### Calculated formation energy, minimum direct gap, effective electron mass and mean nearest-neighbour distance of crystals that contain yttrium

Listed below are the formation energy, minimum direct gap, effective electron mass and mean nearest-neighbour distance of 10 crystals that contain yttrium. All values were calculated with PBEsol in VASP 6.6.1.

| crystal | structure | formation energy (eV/atom) | minimum direct gap (eV) | electron mass (mₑ) | mean nearest-neighbour distance (Å) |
|---|---|---|---|---|---|
| YAlO3 | R3 | -3.225 | 4.04 | 0.58 | 1.985 |
| YTlTe2 | I4/mcm | -0.818 | 0.48 | 0.25 | 3.117 |
| Y2Ga3N5 | I4/mmm | -0.760 | 0.40 | 0.22 | 2.031 |
| Y2In5N7 | R-3m | -0.446 | 0.84 | 0.12 | 2.353 |
| LaYO3 | P2_1/m | -3.577 | 4.11 | 1.14 | 2.273 |
| YIn2BN4 | I4/mmm | -0.096 | 0.61 | 0.10 | 1.879 |
| Y2ScAlN4 | Cmmm | -1.551 | 0.30 | 0.18 | 2.222 |
| La2YAlO6 | P4/mmm | -3.194 | 1.70 | 0.63 | 2.105 |
| YAlGa2N4 | I-4 | -0.968 | 2.49 | 0.25 | 1.969 |
| Y3Sc2Ga3N8 | Cm | -1.250 | 1.40 | 0.61 | 2.044 |

In general, the formation energy is lower for crystals whose effective electron mass is larger. YTlTe2 runs against this tendency: its effective electron mass is larger than that of Y2ScAlN4 (0.25 mₑ vs. 0.18 mₑ), but its formation energy is higher (-0.818 eV/atom vs. -1.551 eV/atom). For the 3 crystals that contain oxygen, the mean effective electron mass is 0.78 mₑ, compared with 0.25 mₑ for the rest. In the table, the largest effective electron mass belongs to LaYO3 (1.14 mₑ) and the smallest effective electron mass to YIn2BN4 (0.10 mₑ).